# Results for crystals of space group P3m1 that contain lead: elastic constant C11 and maximum zone-centre phonon frequency without LO shift

We calculated elastic constant C11 and maximum zone-centre phonon frequency without LO shift for 18 crystals of space group P3m1 that contain lead. All values come from PET-MAD-S 1.6 calculations carried out in UPET.

```
crystal     C11 (GPa)  max. phonon at Γ, no LO shift (cm⁻¹)
PbC5           527.14                                1173.0
Si4SnPbC4      272.26                                 889.4
Si6GePb        128.79                                 481.5
GeSnPb2C2      127.04                                 539.7
GePb3C2         96.89                                 467.5
Ge3Pb           87.04                                 263.7
Ge2SnPb5C4      84.87                                 590.6
MgSnPbSe3       82.44                                 235.0
CdSnPbSe3       78.33                                 158.6
SnPb2TeS2       77.85                                 216.5
ZnPbS2          73.73                                 298.7
SnPb5TeSe5      73.69                                 160.3
GeSn2Pb         69.87                                 243.4
SiSnPb          62.03                                 335.8
ZnPbSe2         60.46                                 208.8
Si3Sn4Pb9       57.92                                 406.6
CdPbTeSe        41.10                                 159.8
Pb2SbI          31.60                                 122.2
```

As a rule, though not without exceptions, the maximum zone-centre phonon frequency without LO shift is higher for crystals whose elastic constant C11 is higher. The tendency does not hold for CdSnPbSe3 and Si3Sn4Pb9. Although the elastic constant C11 of CdSnPbSe3 is higher (78.33 GPa compared with 57.92 GPa), its maximum zone-centre phonon frequency without LO shift of 158.6 cm⁻¹ is lower than the 406.6 cm⁻¹ of Si3Sn4Pb9. The maximum zone-centre phonon frequency without LO shift ranges from 122.2 cm⁻¹ for Pb2SbI to 1173.0 cm⁻¹ for PbC5. Separating the table into crystals that contain carbon and those that do not gives mean maximum zone-centre phonon frequencies without LO shift of 732.0 cm⁻¹ for the 5 in the first group and 253.1 cm⁻¹ for the rest.